The table lists 9 crystals of space group P4/mmm with their formation energy and mean nearest-neighbour distance. All values were calculated with r2SCAN+D3(BJ) in VASP.

| crystal | formation energy (eV/atom) | mean nearest-neighbour distance (Å) |
|---|---|---|
| PbSb | 0.076 | 3.104 |
| PbP | 0.589 | 2.863 |
| K2CaH2Br2 | -1.391 | 2.693 |
| SrCaH4 | -0.653 | 2.403 |
| CaAg2H2Cl2 | -0.459 | 2.324 |
| ScAgO2 | -1.839 | 2.171 |
| GaAgO2 | -0.875 | 2.059 |
| HgSnF6 | -2.080 | 2.035 |
| HgGeF6 | -1.929 | 1.927 |

As a tendency, the formation energy is higher in crystals whose mean nearest-neighbour distance is larger. K2CaH2Br2 and CaAg2H2Cl2 go against this. K2CaH2Br2 has a larger mean nearest-neighbour distance (2.693 Å against 2.324 Å), yet its formation energy is lower (-1.391 eV/atom against -0.459 eV/atom). Compare GaAgO2 (mean nearest-neighbour distance 2.059 Å, formation energy -0.875 eV/atom) with HgSnF6 (mean nearest-neighbour distance 2.035 Å, formation energy -2.080 eV/atom). The mean nearest-neighbour distances nearly match, the formation energies do not. At the top of the range in formation energy is PbP, with 0.589 eV/atom. At the bottom is HgSnF6, with -2.080 eV/atom.